Elastic constant C12, transverse speed of sound, longitudinal speed of sound and Poisson's ratio for a set of crystals of space group F-43m

For this exercise I calculated the elastic constant C12, transverse speed of sound, longitudinal speed of sound and Poisson's ratio of 15 crystals of space group F-43m with MACE-MPA-0, running MACE, and collected the results in the table below.

| crystal | C12 (GPa) | transverse speed of sound (km/s) | longitudinal speed of sound (km/s) | Poisson's ratio |
|---|---|---|---|---|
| Au4PbBi | 74.5 | 1.0 | 2.58 | 0.42 |
| TaRhWMo | 272.9 | 1.9 | 4.98 | 0.41 |
| TiSiO4 | 94.2 | 3.8 | 8.71 | 0.38 |
| YTaMo4 | 141.7 | 2.3 | 4.91 | 0.36 |
| Zn4TeO7 | 102.5 | 2.6 | 5.70 | 0.36 |
| ScTaZnRe | 139.8 | 2.3 | 4.62 | 0.33 |
| Ta4FeTe4Se4 | 51.9 | 1.8 | 3.60 | 0.32 |
| ZnIn4CuO8 | 97.4 | 2.8 | 5.43 | 0.32 |
| MgSc4ZnO8 | 114.4 | 4.3 | 7.94 | 0.30 |
| Mg4SiPbO8 | 108.1 | 3.8 | 6.98 | 0.29 |
| Mg4SiSnO8 | 117.6 | 4.4 | 8.06 | 0.28 |
| MnAlCoSi | 136.8 | 3.9 | 7.05 | 0.28 |
| KSrNbPO6 | 123.1 | 4.2 | 7.60 | 0.27 |
| BaNaNbSnO6 | 79.7 | 3.9 | 6.79 | 0.25 |
| Mg4SiGeO8 | 100.8 | 5.1 | 8.76 | 0.24 |

I see a tendency for transverse speed of sound and longitudinal speed of sound to go up together, with some exceptions. Compare KSrNbPO6 with TiSiO4: with transverse speed of sound values of 4.2 km/s and 3.8 km/s, the transverse speed of sound of KSrNbPO6 is higher. Its longitudinal speed of sound, however, is lower, at 7.60 km/s against 8.71 km/s. I find a steady decrease in the transverse speed of sound along Mg4SiGeO8 5.1 km/s, Mg4SiSnO8 4.4 km/s, Mg4SiPbO8 3.8 km/s, a series in which just one element moves down a group.